The table below holds 10 crystals that contain indium. Its columns give the Debye temperature and longitudinal speed of sound. The values come from calculations with MACE-MPA-0 in MACE 0.3.16.

```
crystal        structure  elastic Debye temperature (K)  longitudinal speed of sound (km/s)
In4Pd               Ccce                          102.2                               2.538
InSb           rock salt                          177.1                               3.194
LiInSe2             P3m1                          185.4                               3.250
AlGaInSb2As         C222                          186.5                               3.393
In12BiSb4AsP6         Cm                          194.6                               3.699
MgAl10In            C2/m                          331.6                               5.592
GaInP2             P-4m2                          335.1                               5.341
AlInCu2O5       P6_3/mmc                          338.9                               5.788
ScInCdO4            Imma                          396.9                               5.790
LuGa2InO6             Cm                          405.5                               5.289
```

Of all crystals in the table, ScInCdO4 has the highest longitudinal speed of sound, at 5.790 km/s. The lowest longitudinal speed of sound belongs to In4Pd, at 2.538 km/s. The Debye temperature and the longitudinal speed of sound tend to go together. A higher Debye temperature mostly comes with a higher longitudinal speed of sound. LuGa2InO6 and MgAl10In do not fit the tendency. LuGa2InO6 has a higher Debye temperature (405.5 K, against 331.6 K for MgAl10In). Its longitudinal speed of sound is lower all the same (5.289 km/s, against 5.592 km/s). Consider the 3 crystals that contain oxygen. Their longitudinal speed of sound averages 5.622 km/s. For all other crystals, the average is 3.858 km/s.